## The formation energy, density and volume per atom of crystals that contain tantalum

Using the unnamed code and PBEsol, we obtained the formation energy, density and volume per atom of 13 crystals that contain tantalum, listed in the table that follows. The mean atomic mass in the table is not a calculated quantity. It follows directly from the chemical formula.

| crystal | formation energy (eV/atom) | mean atomic mass (u) | density (g/cm³) | volume per atom (Å³) |
|---|---|---|---|---|
| TaVSe5 (I4mm) | -0.1711 | 90 | 4.12 | 36.1 |
| Ba3Ta2O8 (R-3m) | -3.0185 | 69 | 6.75 | 17.1 |
| TaNb2W (F-43m) | -0.0428 | 138 | 13.47 | 17.0 |
| HfTaSi2 (Pmmm) | -0.4049 | 104 | 10.68 | 16.2 |
| TaMo3 (Fm-3m) | -0.1204 | 117 | 12.31 | 15.8 |
| Ta2GaC (R3m) | -0.5897 | 111 | 13.20 | 14.0 |
| TaFePb2O6 (I4/m) | -1.7888 | 75 | 9.82 | 12.6 |
| LuYTa2O8 (C2) | -3.3129 | 63 | 8.77 | 11.9 |
| TaWMoC2 (R3m) | -0.1656 | 97 | 13.61 | 11.8 |
| TaNb2WO8 (P-1) | -2.4379 | 57 | 8.18 | 11.5 |
| TiTaWC3 (I4mm) | -0.5566 | 75 | 11.98 | 10.4 |
| TaW2CN2 (P-6m2) | -0.6786 | 98 | 15.82 | 10.3 |
| TaW6N7 (R-3) | -0.1915 | 99 | 16.19 | 10.1 |

TaNb2W has the highest formation energy in the table, at -0.0428 eV/atom, and LuYTa2O8 has the lowest formation energy, at -3.3129 eV/atom. Crystals with a higher formation energy mostly show a higher mean atomic mass too, although not every pair need follow this. TaVSe5 and Ta2GaC run against this pattern. TaVSe5 has the higher formation energy (-0.1711 eV/atom vs. -0.5897 eV/atom), and still its mean atomic mass, 90 u, is lower than the 111 u found for Ta2GaC. Of the crystals listed, 4 contain oxygen. Their formation energy averages -2.6395 eV/atom, against -0.3246 eV/atom for the remaining ones.